### Calculated minimum direct gaps of crystals of space group Cmcm

For 9 crystals of space group Cmcm, the table gives the minimum direct gaps as calculated with r2SCAN in GPAW 26.7.0. Before these calculations, the structures were relaxed with PBEsol. The mean atomic mass requires no calculation beyond the formula.

```
crystal,mean atomic mass (u),minimum direct gap (eV)
SiO2,20.03,6.19
TiSiO4,23.32,2.21
Ca3SnH2,40.16,0.40
LiTaO3,47.18,4.30
CuAgS,67.83,0.53
Sn2IF3,70.22,2.82
Ge,72.63,0.51
InCl,75.13,1.27
RbAuSe,120.47,2.41
```

The minimum direct gap ranges from 0.40 eV for Ca3SnH2 to 6.19 eV for SiO2. The mean atomic mass does not follow the minimum direct gap in any evident way in this table.